The table lists the mean nearest-neighbour distance and Fermi velocity of 10 crystals that contain yttrium, all calculated with WC in Quantum ESPRESSO 7.5.

```
crystal,mean nearest-neighbour distance (Å),mean Fermi velocity (×10⁵ m/s)
YNiC2 (Amm2),1.819,3.54
YB2 (P6/mmm),2.159,6.01
YGa2 (P6/mmm),2.653,6.36
YS (rock salt),2.735,8.99
YAl3 (Fm-3m),2.938,7.37
YAg3 (Fm-3m),2.944,6.12
LiY2Pt (Heusler),3.017,3.16
YTe (rock salt),3.044,8.14
YZn (CsCl type),3.045,2.86
YIn3 (Cu3Au type),3.234,7.32
```

YS has the highest Fermi velocity in the table, 8.99 ×10⁵ m/s, and YZn has the lowest, at 2.86 ×10⁵ m/s. In this table, the mean nearest-neighbour distance and the Fermi velocity show no clear relation. With almost equal mean nearest-neighbour distances (3.044 Å and 3.045 Å), YTe and YZn still differ clearly in Fermi velocity, at 8.14 ×10⁵ m/s and 2.86 ×10⁵ m/s.